We have now completed WC calculations in SIESTA 5.4.2 for 8 crystals of space group R-3c that contain oxygen, and the table below gives the resulting mean nearest-neighbour distance, formation energy, density and lattice parameter c for each of them.

| crystal | mean nearest-neighbour distance (Å) | formation energy (eV/atom) | density (g/cm³) | c (Å) |
|---|---|---|---|---|
| SrZrO3 | 2.1753 | -3.4821 | 5.4 | 14.1244 |
| ScBiO3 | 2.1347 | -2.4491 | 7.7 | 13.6432 |
| YScO3 | 2.0930 | -3.6800 | 4.9 | 13.4805 |
| SrTiO3 | 2.0884 | -3.3779 | 5.1 | 13.4826 |
| LaAlO3 | 2.0252 | -3.5089 | 6.5 | 13.0901 |
| NbCuO3 | 1.9827 | -2.0705 | 6.2 | 14.1246 |
| LiTaO3 | 1.9823 | -2.9189 | 7.4 | 13.5778 |
| CuBiO3 | 1.9476 | -0.7794 | 8.0 | 14.6891 |

In most cases, the crystals whose density is higher are also those whose formation energy is higher. Against this trend, LaAlO3 combines a higher density than SrTiO3 (6.5 g/cm³ versus 5.1 g/cm³) with a formation energy that is lower (-3.5089 eV/atom versus -3.3779 eV/atom). Of all the entries, CuBiO3 shows the highest density, namely 8.0 g/cm³, and YScO3 the lowest, namely 4.9 g/cm³.